Here is a table of 11 point defects in crystals that contain selenium with their maximum atomic spin moment and distance to the site's neighbours, all calculated with PBEsol in the unnamed plane-wave code.

| crystal | crystal structure | defect | max. spin moment of an atom (μB) | mean distance to neighbours (Å) |
|---|---|---|---|---|
| GeAsSe | – | Ga-doped, sheet, cell of 24 atoms | 0.1 | 2.4527 |
| ScSiSe3 | – | Tl-doped, sheet, cell of 40 atoms | 0.1 | 2.6367 |
| GaAgSe2 | I-42d | P-doped, cell of 32 atoms | 0.2 | 2.3495 |
| GaCuSe2 | I-42d | W-doped, cell of 32 atoms | 0.6 | 2.4147 |
| InCuSe2 | I-42d | 25% Ti | 0.7 | 2.4689 |
| TaNb3Se8 | P2/m | V-doped, cell of 24 atoms | 1.1 | 2.4894 |
| Cu2ZnSnSe4 | I-42m | Mo-doped, cell of 40 atoms | 1.2 | 2.4287 |
| CdSe | wurtzite | 25% Ti | 1.5 | 2.5414 |
| CrNiSe2 | P-3m1 | S-doped, cell of 36 atoms | 2.6 | 2.2770 |
| NaCrSe2 | R-3m | Te-doped, cell of 28 atoms | 2.8 | 2.6772 |
| ZnSe | wurtzite | Mn-doped, cell of 36 atoms | 4.2 | 2.4777 |

In this table there is no clear relation between the distance to the site's neighbours and the maximum atomic spin moment. Compare InCuSe2 with 25% Ti with Mn-doped ZnSe: the distance to the site's neighbours is 2.4689 Å versus 2.4777 Å, nearly equal, but the maximum atomic spin moment is 0.7 μB versus 4.2 μB. Te-doped NaCrSe2 has the largest distance to the site's neighbours, at 2.6772 Å, while S-doped CrNiSe2 has the smallest, at 2.2770 Å.